**Computed energy above the bulk and effective electron mass in sheets that contain oxygen**

For 14 sheets that contain oxygen I calculated the energy above the bulk and effective electron mass with r2SCAN+rVV10, using the unnamed plane-wave code, and the following table sets out the results.

\begin{tabular}{lrrr}
\hline
crystal & form & energy above the bulk (J/m²) & electron mass (mₑ) \\
\hline
W4S3O5 & single layer & 0.293 & 0.370 \\
ZnGeSn2O4 & single layer & 0.385 & 1.978 \\
WMoO6 & 2 layers & 0.453 & 0.538 \\
PbSeO3 & 2 layers & 0.902 & 1.386 \\
Tl2O & 2 layers & 0.390 & 0.156 \\
V2O5 & single layer & 0.475 & 2.533 \\
V2MoO8 & 2 layers & 0.536 & 1.076 \\
MgMn2O8 & 2 layers & 0.362 & 3.483 \\
ZnPbO2 & 3 layers & 0.456 & 0.375 \\
CrClO & 3 layers & 0.250 & 1.196 \\
NiIClO8 & single layer & 0.241 & 0.661 \\
MoO3 & 2 layers & 0.418 & 0.678 \\
CrH2O2 & 2 layers & 0.894 & 0.619 \\
TiGeO3 & single layer & 0.254 & 5.511 \\
\hline
\end{tabular}

A plot of energy above the bulk against effective electron mass for these crystals would show no clear trend. If we sort the table by effective electron mass, Tl2O comes at one end with 0.156 mₑ and TiGeO3 at the other with 5.511 mₑ.